### Results for crystals that contain gallium: band gaps

Here we summarize optB88-vdW calculations in Quantum ESPRESSO 7.5 of the band gaps for 14 crystals that contain gallium. Before these calculations, all structures had been relaxed with PBEsol. The column with the mean atomic mass needs no calculation, since it follows from the formula. One caution: calculations of this type do not show which of these crystals can be made, and some of them exist only on paper.

```
crystal              mean atomic mass (u)  band gap (eV)
GaSb (wurtzite)                     95.74            0.0
YAlGa2N4 (P-42m)                    38.92            1.6
Sc2GaN3 (P-3m1)                     33.61            0.8
BaHfGa2O6 (I-42m)                   55.13            2.7
Al3GaO6 (R3)                        24.67            4.9
GaN (wurtzite)                      41.87            1.9
Ga3AlN4 (P-43m)                     36.52            2.4
Ti12GaIn2Sn (P-6m2)                 62.03            0.0
GaIn3As4 (Pmm2)                     89.23            0.0
Sc3GaO6 (R3)                        30.06            4.4
YGaInN3 (C2/m)                      52.58            0.6
GaIn3O6 (R3)                        51.02            1.4
AlGaIn5BP8 (Pm)                     58.09            0.5
AlGa2In5P8 (Pm)                     61.77            0.8
```

Crystals with a higher mean atomic mass mostly have a smaller band gap, though the trend is not strict. One exception is BaHfGa2O6, with a mean atomic mass of 55.13 u and a band gap of 2.7 eV, compared with Sc2GaN3, with a mean atomic mass of 33.61 u and a band gap of 0.8 eV. Its mean atomic mass is higher, but its band gap is larger. Averaged over the 4 crystals that contain oxygen, the band gap is 3.4 eV. For the rest of the table it is 0.9 eV.